Values of minimum direct gaps were calculated for 8 crystals that contain antimony using LDA in PySCF and are tabulated here. Before the present calculations, each structure was relaxed with PBE+D3(BJ). Mean atomic masses are taken from the chemical formulas, not from the calculations.

| crystal | structure | mean atomic mass (u) | minimum direct gap (eV) |
|---|---|---|---|
| SbI3 | R-3 | 125.6 | 2.0 |
| Sb2S3 | Pnma | 67.9 | 1.1 |
| BiSbTe2S | R3m | 123.6 | 0.5 |
| Sb2TeSeS | R3m | 96.4 | 0.4 |
| Sb4Te3Se3 | Pmn2_1 | 110.7 | 0.4 |
| BiSbTeSe2 | R3m | 123.3 | 0.2 |
| Sb2Te2Se | R3m | 115.5 | 0.2 |
| BiSb3Te2Se4 | Pm | 114.5 | 0.2 |

Sorting by minimum direct gap does not produce any recognizable order in the mean atomic mass.